This entry records calculated effective hole mass and band gap for 10 crystals of space group R3m that contain nitrogen. All values were obtained with PBEsol as implemented in VASP.

```
crystal     hole mass (mₑ)  band gap (eV)
YSc2InN4             0.404            0.7
YSc4In2N7            0.398            0.7
Y2Sc3In2N7           0.423            0.8
Sc3In2N5             0.466            1.1
Al2GaInBN5           0.643            1.1
NaAsNF               1.255            1.5
CuCSN                0.642            2.1
Ga3AlN4              0.457            2.1
AlGa2BN4             0.543            2.8
Al3B4N7              0.955            2.9
```

NaAsNF shows the largest effective hole mass, 1.255 mₑ, whereas YSc4In2N7 shows the smallest, 0.398 mₑ. Crystals with a larger band gap tend to have a larger effective hole mass as well. Ga3AlN4 and Al2GaInBN5 run against this tendency. Ga3AlN4 has the larger band gap of the two (2.1 eV against 1.1 eV), yet its effective hole mass is smaller (0.457 mₑ against 0.643 mₑ). Of the crystals in the table, 4 contain scandium. Their mean effective hole mass is 0.423 mₑ, while that of the other crystals is 0.749 mₑ.